Calculated maximum zone-centre phonon frequency without LO shift and entropy at 298 K of crystals that contain carbon

In the table, 8 crystals that contain carbon are listed together with their maximum zone-centre phonon frequency without LO shift and entropy at 298 K, obtained from PET-OMAD-S calculations performed in UPET.

\begin{tabular}{lrrr}
\hline
crystal & structure & max. phonon at Γ, no LO shift (cm⁻¹) & entropy at 298 K (J/(K·mol of atoms)) \\
\hline
TiVC2 & P-6m2 & 708 & 13.13 \\
ZnCO3 & R-3c & 1392 & 16.31 \\
Zr2TiC3 & I4/mmm & 692 & 16.71 \\
Si5C & P3m1 & 727 & 17.57 \\
CaCdC2O6 & R-3 & 1391 & 18.95 \\
Ti3CdC & Pm-3m & 647 & 24.26 \\
YRh3C & Pm-3m & 366 & 30.03 \\
Cs2PtC2 & P-3m1 & 1788 & 41.23 \\
\hline
\end{tabular}

For the crystals listed here, the entropy at 298 K and the maximum zone-centre phonon frequency without LO shift appear to be unrelated. For the subset of 3 crystals that contain titanium, the average maximum zone-centre phonon frequency without LO shift amounts to 682 cm⁻¹, whereas the other crystals average 1133 cm⁻¹.